Calculated effective electron mass and minimum direct gap for crystals that contain gallium

Below are calculated values of the effective electron mass and minimum direct gap for 9 crystals that contain gallium, obtained with PBE+D3(BJ) in VASP 6.6.1.

```
crystal              electron mass (mₑ)  minimum direct gap (eV)
Al3Ga5S8 (P3m1)                   0.669                      2.0
GaB3AsN3 (Pmm2)                   0.477                      0.7
AlGaTe2 (P3m1)                    0.296                      1.0
AlGaIn2O6 (R3)                    0.225                      2.2
GaIn2Se3 (C2/m)                   0.185                      1.0
Ga5InTe5Se (Cm)                   0.163                      0.5
Ga5In3TeSe7 (Cm)                  0.087                      0.5
Ga6In2Te3Se5 (P3m1)               0.073                      0.3
Ga4As3P (Cm)                      0.047                      0.7
```

At one end of the range sits Al3Ga5S8, whose effective electron mass is 0.669 mₑ, and at the other end sits Ga4As3P, with 0.047 mₑ. The effective electron mass tends to follow the minimum direct gap, being larger for most crystals whose minimum direct gap is larger. AlGaIn2O6 and GaB3AsN3 go against this tendency: with a minimum direct gap of 2.2 eV, AlGaIn2O6 exceeds GaB3AsN3 (0.7 eV) in this respect, yet its effective electron mass, 0.225 mₑ, is smaller than that of GaB3AsN3, 0.477 mₑ.